This table covers 10 crystals that contain selenium. For each crystal it gives density and mean nearest-neighbour distance. The values come from MACE-MPA-0 calculations run in MACE 0.3.16.

| crystal | structure | density (g/cm³) | mean nearest-neighbour distance (Å) |
|---|---|---|---|
| Mg3Zn5SeS7 | P3m1 | 3.35 | 2.392 |
| SnSe2 | Fd-3m | 5.48 | 2.755 |
| ZrTi2Pb3Se9 | P-3m1 | 6.21 | 2.624 |
| KNbCu2Se4 | Ama2 | 4.33 | 2.580 |
| ZnSe | rock salt | 6.23 | 2.679 |
| Hf2SnSe6 | Immm | 7.31 | 2.770 |
| Pb4TeSe3 | Pm-3m | 7.83 | 3.163 |
| SnPb3Te2Se2 | C2/m | 7.44 | 3.131 |
| Al2Se3 | Cc | 3.74 | 2.379 |
| BaVSe3 | P6_3/mmc | 5.66 | 2.713 |

Sorting by mean nearest-neighbour distance gives a rough picture of the density. Crystals with a larger mean nearest-neighbour distance mostly also have a higher density. The tendency does not hold for every pair. For SnSe2, the mean nearest-neighbour distance is larger than for ZrTi2Pb3Se9 (2.755 Å and 2.624 Å), but the density is lower (5.48 g/cm³ and 6.21 g/cm³). The density ranges from 3.35 g/cm³ for Mg3Zn5SeS7 to 7.83 g/cm³ for Pb4TeSe3. Compare SnSe2 with Hf2SnSe6. Their mean nearest-neighbour distance values, 2.755 Å and 2.770 Å, are nearly the same. Their density values, 5.48 g/cm³ and 7.31 g/cm³, are clearly different.